### Maximum shift of a host atom and defect formation energy of point defects in crystals that contain aluminium

The table below lists the maximum shift of a host atom and defect formation energy of 19 point defects in crystals that contain aluminium, all calculated with PBEsol in GPAW 26.7.0.

| crystal | crystal structure | defect | max. shift of a host atom (Å) | defect formation energy (eV) |
|---|---|---|---|---|
| AlIn2P3 | P3m1 | In interstitial, cell of 25 atoms | 2.64 | 3.6 |
| AlB3P4 | P-43m | P interstitial, cell of 33 atoms | 1.65 | 3.2 |
| Al4AsP3 | P-43m | As interstitial, cell of 33 atoms | 1.08 | 3.5 |
| Al2S3 | R-3c | S vacancy, cell of 29 atoms | 0.55 | 2.0 |
| Al2GaInSe6 | R3 | H interstitial, cell of 31 atoms | 0.42 | 1.1 |
| AlInP2 | P-4m2 | In vacancy, cell of 31 atoms | 0.33 | 4.3 |
| Al2AsP | R3m | Al vacancy (next to 3 As and 1 P), cell of 27 atoms | 0.32 | 4.2 |
| Al4C3 | R-3m | Al-on-C antisite (6-fold site), −1.5% biaxial strain in the (0001) plane, cell of 28 atoms | 0.30 | 5.5 |
| AlInTeC | R3m | In interstitial, cell of 29 atoms | 0.29 | 2.8 |
| Al3Ga2As5 | R3m | Ga vacancy (site 1 of 2), cell of 29 atoms | 0.28 | 3.4 |
| AlIn4As4P | Cm | Ar interstitial, cell of 31 atoms | 0.24 | 3.1 |
| AlGa2InAs4 | P3m1 | As-on-Ga antisite (site 2 of 2), cell of 32 atoms | 0.11 | 1.7 |
| AlCuAg | P3m1 | Al vacancy, cell of 26 atoms | 0.08 | 1.1 |
| AlAs | wurtzite | Cu interstitial, cell of 37 atoms | 0.07 | 1.8 |
| TaNb2Al9 | Immm | H interstitial, cell of 37 atoms | 0.07 | 0.5 |
| AlCuTe2 | R3m | Li interstitial, cell of 29 atoms | 0.07 | -0.5 |
| AlIr | CsCl type | Al-on-Ir antisite, cell of 32 atoms | 0.05 | 0.2 |
| YAl2 | cubic Laves | Al vacancy, cell of 23 atoms | 0.04 | 1.4 |
| AlIn5As6 | P3m1 | As-on-In antisite (site 5 of 5), cell of 36 atoms | 0.03 | 1.6 |

The maximum shift of a host atom tends to follow the defect formation energy, being larger for most crystals whose defect formation energy is higher. The Al-on-C antisite in Al4C3 and the P interstitial in AlB3P4 run against this tendency. Although the defect formation energy of the Al-on-C antisite in Al4C3 is higher, 5.5 eV as against 3.2 eV, its maximum shift of a host atom (0.30 Å) is smaller than that of the P interstitial in AlB3P4 (1.65 Å). The Ar interstitial in AlIn4As4P and the H interstitial in Al2GaInSe6 also go against the tendency: the Ar interstitial in AlIn4As4P has the higher defect formation energy (3.1 eV against 1.1 eV), yet its maximum shift of a host atom is smaller than that of the H interstitial in Al2GaInSe6 (0.24 Å against 0.42 Å). At one end of the range sits the In interstitial in AlIn2P3, whose maximum shift of a host atom is 2.64 Å, and at the other end sits the As-on-In antisite in AlIn5As6, with 0.03 Å. The defects here carry no charge, and their energies assume exchange of atoms with the pure elements.